### Computed values for crystals that contain silver: electron mean free path at 300 K and density

The following table gives calculated values for 8 crystals that contain silver: the electron mean free path at 300 K and density, obtained with r2SCAN in the unnamed code. The mean atomic mass is not a result of the calculations. It follows directly from the chemical formula.

```
crystal     structure  electron mean free path at 300 K (nm)  density (g/cm³)  mean atomic mass (u)
InCu4Ag         F-43m                                   12.6              9.4                    79
Cu2Ag     cubic Laves                                   24.1              9.6                    78
CuAg3      Cu3Au type                                   35.7             10.1                    97
Ag3Pt        P6_3/mmc                                   42.2             12.9                   130
Cu4AgSn         F-43m                                    8.9              9.4                    80
Ga2Cu3Ag         P3m1                                   10.8              8.7                    73
InAg6Sn         Fm-3m                                   12.8              9.8                   110
AlAg7           Fm-3m                                   23.9              9.6                    98
```

- There is a general trend in the table. When the electron mean free path at 300 K is longer, the density is in most cases higher as well.
- Not every pair follows the tendency. Cu2Ag has the longer electron mean free path at 300 K (24.1 nm, compared with 12.8 nm for InAg6Sn), yet its density is lower (9.6 g/cm³, compared with 9.8 g/cm³).
- With 42.2 nm, the electron mean free path at 300 K of Ag3Pt is the longest in the table. The electron mean free path at 300 K of Cu4AgSn, 8.9 nm, is the shortest.